Ran 10 crystals that contain nickel in UPET 0.3.1 with PET-OMat-S. The table lists the resulting density, mean nearest-neighbour distance and formation energy. Mean atomic mass was taken from the chemical formula. No calculation involved.

\begin{tabular}{lrrrrr}
\hline
crystal & structure & density (g/cm³) & mean nearest-neighbour distance (Å) & mean atomic mass (u) & formation energy (eV/atom) \\
\hline
NiRu & P3m1 & 10.6 & 2.560 & 79.9 & 0.1494 \\
Fe2Co3Ni2Pd & Pmm2 & 9.1 & 2.497 & 64.0 & -0.0175 \\
MgCo3Ni3Sn6 & Cmm2 & 8.5 & 2.661 & 83.8 & -0.1134 \\
TiNiMo2Ge8 & Pm & 7.5 & 2.579 & 73.3 & -0.1349 \\
Ni2SeS & R3m & 6.4 & 2.291 & 57.1 & -0.3113 \\
NiPdIrSi6 & Imm2 & 6.5 & 2.388 & 58.4 & -0.3616 \\
NiRuSiGe & P2\_1/m & 7.9 & 2.382 & 65.1 & -0.3830 \\
CoNi2Si6 & Cmmm & 4.9 & 2.321 & 38.3 & -0.4111 \\
YNi2B2C & I4/mmm & 6.1 & 1.859 & 40.0 & -0.5380 \\
NiPtRu2Si4 & Pm & 8.6 & 2.394 & 71.0 & -0.6010 \\
\hline
\end{tabular}

Crystals with a higher mean atomic mass mostly have a higher density too. Not without exceptions. Not all pairs follow. For TiNiMo2Ge8, mean atomic mass is 73.3 u and density is 7.5 g/cm³. For Fe2Co3Ni2Pd, mean atomic mass is 64.0 u and density is 9.1 g/cm³. So the higher mean atomic mass comes with the lower density here. TiNiMo2Ge8 is the less dense one. Its atoms are heavier than those of Fe2Co3Ni2Pd. But its volume per atom is 16.2 Å³, against 11.7 Å³. Since density is mass over volume per atom, the extra room decides it. Split the table. The 3 crystals that contain ruthenium have a mean density of 9.0 g/cm³. The remaining ones have 7.0 g/cm³.